Band gaps, crystals that contain bismuth

For 15 crystals that contain bismuth, band gaps as calculated with HSE06 using VASP. Structures were relaxed beforehand with PBEsol. Mean atomic mass follows from the formula, not from the calculations.

| crystal | structure | mean atomic mass (u) | band gap (eV) |
|---|---|---|---|
| NaTi2BiO6 | I-42m | 42.4 | 3.56 |
| LaAl2BiO6 | P-3m1 | 49.8 | 3.31 |
| Sr2NbBiO6 | I4/m | 57.3 | 3.10 |
| ScAlBi2O6 | R3m | 58.6 | 3.94 |
| MgTiBi2O6 | R-3 | 58.6 | 3.68 |
| Cs2AgBiF6 | Fm-3m | 69.7 | 4.25 |
| Cs2InBiF6 | Fm-3m | 70.4 | 2.70 |
| Al3GaBi2SbP | Cm | 90.2 | 0.98 |
| Ca3Bi2 | P-3m1 | 107.6 | 0.81 |
| LiCdBi | half-Heusler | 109.4 | 0.00 |
| NaBiTeSe | P3m1 | 109.6 | 1.20 |
| ZrCoBi | half-Heusler | 119.7 | 1.30 |
| In4Bi3Sb | I4mm | 151.0 | 0.00 |
| Tl3BiSe3 | R3m | 151.3 | 1.14 |
| Cs3Bi | Fm-3m | 151.9 | 0.97 |

Where band gap is larger, mean atomic mass is mostly lower. Cs2AgBiF6 and LaAl2BiO6 go against this. Cs2AgBiF6 has the larger band gap (4.25 eV against 3.31 eV) but a higher mean atomic mass (69.7 u against 49.8 u). Likewise, Tl3BiSe3 has a larger band gap than LiCdBi (1.14 eV against 0.00 eV) but a higher mean atomic mass (151.3 u against 109.4 u). Band gap hardly separates Al3GaBi2SbP and Cs3Bi (0.98 eV, 0.97 eV), but mean atomic mass does (90.2 u, 151.9 u). Whether each of these crystals can be made is not shown by such calculations, and some are known only on paper.